Crystals of space group R3m that contain selenium: formation energy and minimum direct gap

Below are the formation energy and minimum direct gap of 18 crystals of space group R3m that contain selenium. We calculated them with r2SCAN, using GPAW. One column is different: the mean atomic mass is taken from the formula, not from the calculations.

| crystal | mean atomic mass (u) | formation energy (eV/atom) | minimum direct gap (eV) |
|---|---|---|---|
| ZnBiAsSe | 107.06 | -0.33 | 0.5 |
| GeSnTeSe | 99.48 | -0.21 | 0.6 |
| ZnAlSbSe | 73.27 | -0.53 | 0.6 |
| MgHgSe2 | 95.71 | -0.86 | 0.7 |
| Zn4CdTe4Se | 96.33 | -0.59 | 0.8 |
| Tl3AsSe3 | 132.14 | -0.37 | 1.0 |
| InTlSe2 | 119.29 | -0.64 | 1.0 |
| Sn4Se3S5 | 72.67 | -0.48 | 1.0 |
| LiAlSe2 | 47.97 | -1.13 | 1.3 |
| MgPbTeSe | 109.52 | -0.86 | 1.4 |
| NbAu3Te3Se | 143.20 | -0.34 | 1.4 |
| NbCu3Te3Se | 93.16 | -0.43 | 1.6 |
| CdPbSeS | 107.66 | -0.63 | 1.6 |
| Zn3CdSe3S | 72.19 | -0.84 | 1.7 |
| Zn2SeS | 60.45 | -0.92 | 2.0 |
| Li3NbTe3Se | 71.94 | -0.91 | 2.2 |
| Na2Li2TeSe | 44.41 | -1.18 | 2.7 |
| Ca2TeSe | 71.68 | -1.80 | 3.1 |

- GeSnTeSe has the highest formation energy in the table, at -0.21 eV/atom. Ca2TeSe has the lowest formation energy, at -1.80 eV/atom.
- On the whole, a crystal with a higher formation energy also has a higher mean atomic mass. This is a tendency, not a law.
- Sn4Se3S5 is an exception. Its formation energy is higher than that of MgPbTeSe (-0.48 eV/atom against -0.86 eV/atom). Yet its mean atomic mass is lower: 72.67 u against 109.52 u.
- For the 3 crystals that contain lithium, the formation energy averages -1.07 eV/atom. For all the others it averages -0.66 eV/atom.